**Table of volume per atom, minimum direct gap, effective electron mass and density for crystals of two elements**

Below are 8 crystals of two elements. Their volume per atom, minimum direct gap, effective electron mass and density come from calculations with LDA in Quantum ESPRESSO 7.5.

```
crystal,structure,volume per atom (Å³),minimum direct gap (eV),electron mass (mₑ),density (g/cm³)
AlF3,ReO3 type,11.392,8.45,0.56,3.1
BN,wurtzite,5.758,8.34,0.41,3.6
BeO,wurtzite,6.615,8.07,0.67,3.1
SiO2,P4_12_12,13.836,5.58,0.53,2.4
BeSe,zinc blende,16.434,4.42,0.34,4.4
GeO2,P3_221,12.926,3.50,0.39,4.5
CaSe,rock salt,24.272,2.71,0.35,4.1
BaSe,rock salt,34.215,1.91,0.38,5.2
```

There is a trend in the table. Crystals with a larger minimum direct gap tend to have a smaller volume per atom. AlF3 does not fit the trend when compared with BN. It has the larger minimum direct gap of the two (8.45 eV and 8.34 eV). However, its volume per atom is larger (11.392 Å³ and 5.758 Å³).

The volumes here come from LDA, which usually gives slightly smaller volumes than measured. The densities are then slightly too high.